## Calculated band gaps for crystals of space group R-3c that contain aluminium

The rows hold 7 crystals of space group R-3c that contain aluminium. Their band gaps are calculated values, obtained with PW91 in FLEUR. The geometries come from an earlier relaxation with PBE. The mean atomic mass is not a calculated result. It follows from the formula.

| crystal | band gap (eV) | mean atomic mass (u) |
|---|---|---|
| GdAlO3 | 2.94 | 46 |
| NbAl5 | 0.00 | 38 |
| AlInO3 | 1.98 | 38 |
| YAlO3 | 5.08 | 33 |
| VAl5 | 0.00 | 31 |
| Al2S3 | 2.46 | 30 |
| AlH3 | 2.15 | 8 |

The mean atomic mass does not follow the band gap in any clear way. Averaged over the 3 crystals that contain oxygen, the band gap is 3.33 eV. Over all other crystals it is 1.15 eV.